# Computed maximum gap near the Fermi level and defect formation energy for aluminium vacancies in crystals that contain phosphorus

For 12 aluminium vacancies in crystals that contain phosphorus, the table gives the maximum gap near the Fermi level and defect formation energy as obtained from PBEsol calculations carried out with VASP.

| crystal | crystal structure | defect | max. gap near the Fermi level (eV) | defect formation energy (eV) |
|---|---|---|---|---|
| AlPO4 | I-4 | Al vacancy, −1% biaxial strain in the (001) plane, cell of 29 atoms | 4.67 | 13.659 |
| Al2Ga3InP6 | P-4m2 | Al vacancy, cell of 23 atoms | 1.00 | 4.808 |
| Al2Ga3P5 | R3m | Al vacancy (site 2 of 2), cell of 29 atoms | 1.22 | 4.799 |
| Al2GaP3 | C222 | Al vacancy (site 3 of 3), cell of 23 atoms | 1.18 | 4.751 |
| Al3Ga2InAs2P4 | P1 | Al vacancy (site 3 of 3), cell of 35 atoms | 0.84 | 4.301 |
| Al6SbAs3P2 | Cm | Al vacancy (site 1 of 4), cell of 35 atoms | 0.39 | 4.110 |
| Al5SbAs3P | Cm | Al vacancy (next to 2 As and 2 P), cell of 29 atoms | 0.83 | 4.027 |
| GaAlP2 | R3m | Al vacancy, cell of 27 atoms | 0.39 | 3.002 |
| Al2PN | R3m | Al vacancy (3-fold site), cell of 27 atoms | 0.28 | 2.927 |
| AlIn2SbP2 | Imm2 | Al vacancy, cell of 29 atoms | 0.28 | 2.542 |
| Al4Sb3P | P-42m | Al vacancy, −1% biaxial strain in the (001) plane, cell of 31 atoms | 0.45 | 2.502 |
| AlInAsP | R3m | Al vacancy, −1.5% biaxial strain in the (0001) plane, cell of 27 atoms | 0.97 | 2.456 |

There is a general tendency in the table for the defect formation energy to be higher when the maximum gap near the Fermi level is larger. An exception is found in the Al vacancy in AlInAsP and the Al vacancy in Al6SbAs3P2, where the crystal with the larger maximum gap near the Fermi level, the Al vacancy in AlInAsP (0.97 eV against 0.39 eV), has the lower defect formation energy, 2.456 eV against 4.110 eV.